**Formation energy, density and volume per atom in crystals that contain silicon**

For this comparison I took 10 crystals that contain silicon and calculated their formation energy, density and volume per atom with PET-OMAD-S, using UPET 0.3.1. I include the mean atomic mass for reference. It depends only on the formula.

```
crystal             formation energy (eV/atom)  density (g/cm³)  mean atomic mass (u)  volume per atom (Å³)
Ba3Si2 (P4_32_12)                        -0.41             4.87                  93.6                  32.0
RuSi (P6_3/mmc)                           0.00             6.51                  64.6                  16.5
ZrNb2RuSi4 (Pm)                          -0.68             6.76                  61.3                  15.1
Si6GeSn4C (Pmn2_1)                        0.30             4.50                  60.7                  22.4
Ga2PdSi2 (P-3m1)                         -0.01             5.83                  60.4                  17.2
AlAgSi (P4/nmm)                           0.15             5.37                  54.3                  16.8
CdSiCS (P3m1)                             0.04             4.97                  46.1                  15.4
MoSiC2 (Ima2)                             0.32             5.34                  37.0                  11.5
Si3SnC4 (Cm)                              0.72             4.49                  31.4                  11.6
Si5C3 (R3m)                               0.13             2.98                  22.1                  12.3
```

- The mean atomic mass and the formation energy largely move against each other: the higher the one, the lower the other, as a rule.
- Si6GeSn4C and CdSiCS break the pattern. With 60.7 u, Si6GeSn4C has the higher mean atomic mass (against 46.1 u for CdSiCS), while its formation energy of 0.30 eV/atom is higher than the 0.04 eV/atom of CdSiCS.
- With a mean atomic mass of 61.3 u for ZrNb2RuSi4 and 60.7 u for Si6GeSn4C, the two are nearly alike in that respect. Their formation energies, -0.68 eV/atom and 0.30 eV/atom, are not.